The volume per atom and density of 11 crystals that contain vanadium were calculated with MACE at the MACE-MPA-0 level and are collected in the table. The mean atomic mass column is derived from the formula and is not a result of the runs.

<table>
<tr><th>crystal</th><th>volume per atom (Å³)</th><th>mean atomic mass (u)</th><th>density (g/cm³)</th></tr>
<tr><td>V2O5 (I4/mmm)</td><td>16.0</td><td>26</td><td>2.688</td></tr>
<tr><td>VInO4 (Cmmm)</td><td>11.7</td><td>38</td><td>5.418</td></tr>
<tr><td>ZrV2N3 (P-3m1)</td><td>9.8</td><td>39</td><td>6.618</td></tr>
<tr><td>TiTaNbVO8 (Pmm2)</td><td>18.9</td><td>42</td><td>3.668</td></tr>
<tr><td>TaVO5 (Pmn2_1)</td><td>13.4</td><td>45</td><td>5.521</td></tr>
<tr><td>Ta2NbVO10 (Amm2)</td><td>17.0</td><td>48</td><td>4.651</td></tr>
<tr><td>VCo3N (P4/mmm)</td><td>10.3</td><td>48</td><td>7.769</td></tr>
<tr><td>VSnO2 (R-3m)</td><td>14.1</td><td>50</td><td>5.931</td></tr>
<tr><td>VWSi4 (Cmmm)</td><td>13.2</td><td>58</td><td>7.299</td></tr>
<tr><td>TaVSi3Ge (P4mm)</td><td>14.1</td><td>65</td><td>7.608</td></tr>
<tr><td>VFeNi3Pd3 (P-4m2)</td><td>13.1</td><td>75</td><td>9.516</td></tr>
</table>

Crystals with a higher density tend to have a higher mean atomic mass as well. Not every pair fits. ZrV2N3 has a density of 6.618 g/cm³ and Ta2NbVO10 one of 4.651 g/cm³, yet the mean atomic mass of ZrV2N3 (39 u) is lower than that of Ta2NbVO10 (48 u). Ta2NbVO10 has heavier atoms than ZrV2N3, but at 17.0 Å³ per atom against 9.8 Å³ they are spread out enough to make it the less dense crystal. A second case of this kind involves VInO4 and TiTaNbVO8: with a density of 5.418 g/cm³ against 3.668 g/cm³, VInO4 has the higher density of the two, but a mean atomic mass of 38 u, which is lower than the 42 u found for TiTaNbVO8. Although its atoms are heavier, TiTaNbVO8 is the less dense of the two. Its volume per atom is 18.9 Å³, against 11.7 Å³ for VInO4.